Calculated density of states near the Fermi level, Fermi velocity and lattice parameter a for crystals with the Heusler structure

For 8 crystals with the Heusler structure, we calculated the density of states near the Fermi level, Fermi velocity and lattice parameter a with LDA in GPAW 26.7.0, and the results are listed in the table. Do not confuse the mean atomic mass with the calculated values. It is taken from the formula.

```
crystal,DOS within 0.2 eV of the Fermi level (states/eV per atom),mean atomic mass (u),mean Fermi velocity (×10⁵ m/s),a (Å)
MnAlFe2,0.732,48,1.0,5.545
ScGaNi2,0.571,58,4.9,5.893
LiNi2Sn,0.565,61,5.7,5.845
MgZnPd2,0.420,76,7.0,6.067
Al2AuPd,0.206,89,12.5,6.161
Li2AuBi,0.298,105,10.9,6.475
ScAlAu2,0.439,116,7.0,6.457
LuPd2Pb,0.439,149,6.2,6.639
```

As a rule, the crystals with a larger lattice parameter a also have a higher mean atomic mass, though the rule is not strict. The tendency does not hold everywhere. Take ScGaNi2 and LiNi2Sn: ScGaNi2 has the larger lattice parameter a, 5.893 Å against 5.845 Å, but its mean atomic mass of 58 u is lower than the 61 u of LiNi2Sn. If we sort the table by lattice parameter a, LuPd2Pb comes out on top with 6.639 Å and MnAlFe2 at the bottom with 5.545 Å.